Below are the Fermi velocity and Young's modulus of 11 crystals of two elements, all computed with LDA using the unnamed code.

| crystal | structure | mean Fermi velocity (×10⁵ m/s) | Young's modulus (GPa) |
|---|---|---|---|
| TiPt3 | Cu3Au type | 2.60 | 339.8 |
| MnFe | CsCl type | 3.02 | 306.0 |
| TaN | wurtzite | 3.38 | 194.5 |
| MnMo | CsCl type | 3.39 | 191.6 |
| TaC | WC type | 3.87 | 391.5 |
| WN | wurtzite | 4.12 | 219.3 |
| TaC | NiAs type | 4.68 | 471.0 |
| TaC | P6_3/mmc | 6.62 | 288.2 |
| TiN | rock salt | 7.42 | 532.2 |
| WN | NiAs type | 8.33 | 667.2 |
| TaC | rock salt | 9.67 | 586.3 |

The highest Young's modulus belongs to WN (NiAs type) at 667.2 GPa, the lowest Young's modulus to MnMo at 191.6 GPa. On the whole, the Fermi velocity is higher where the Young's modulus is higher. TiPt3 goes against this: its Young's modulus is higher than that of MnMo (339.8 GPa against 191.6 GPa), yet its Fermi velocity is lower (2.60 ×10⁵ m/s against 3.39 ×10⁵ m/s). TaC (WC type) also deviates. Its Young's modulus of 391.5 GPa is higher than the 288.2 GPa of TaC (P6_3/mmc), but its Fermi velocity of 3.87 ×10⁵ m/s is lower than the 6.62 ×10⁵ m/s of TaC (P6_3/mmc).